**Numerical results for films that contain scandium: density of states near the Fermi level, mean nearest-neighbour distance and surface energy**

This table contains 6 films that contain scandium. For each, the density of states near the Fermi level, mean nearest-neighbour distance and surface energy were calculated with PBEsol in the unnamed code.

```
crystal           crystal structure    film  DOS within 0.2 eV of the Fermi level (states/eV per atom)  mean nearest-neighbour distance (Å)  surface energy (J/m²)
ScN(001)                  rock salt   8.9 Å                                                        0.0                                 2.17                   1.35
ScP(11-20)                 P6_3/mmc   5.5 Å                                                        0.4                                 2.52                   1.68
ScCu2N2Cl(11-20)              P-6m2   7.9 Å                                                        0.7                                 2.01                   0.64
Sc5NiAg4(110)                P4/mmm   9.3 Å                                                        1.0                                 2.73                   1.25
Sc6As2S(110)                   C2/m  14.1 Å                                                        1.2                                 2.59                   1.55
Sc2Sb(101)                   P4/nmm  14.7 Å                                                        1.3                                 2.89                   1.59
```

In most cases, a larger mean nearest-neighbour distance goes with a higher density of states near the Fermi level. ScN(001) and ScCu2N2Cl(11-20) depart from this tendency. The mean nearest-neighbour distance of ScN(001) is larger (2.17 Å against 2.01 Å), but its density of states near the Fermi level is lower (0.0 states/eV per atom against 0.7 states/eV per atom). The density of states near the Fermi level ranges from 0.0 states/eV per atom for ScN(001) to 1.3 states/eV per atom for Sc2Sb(101).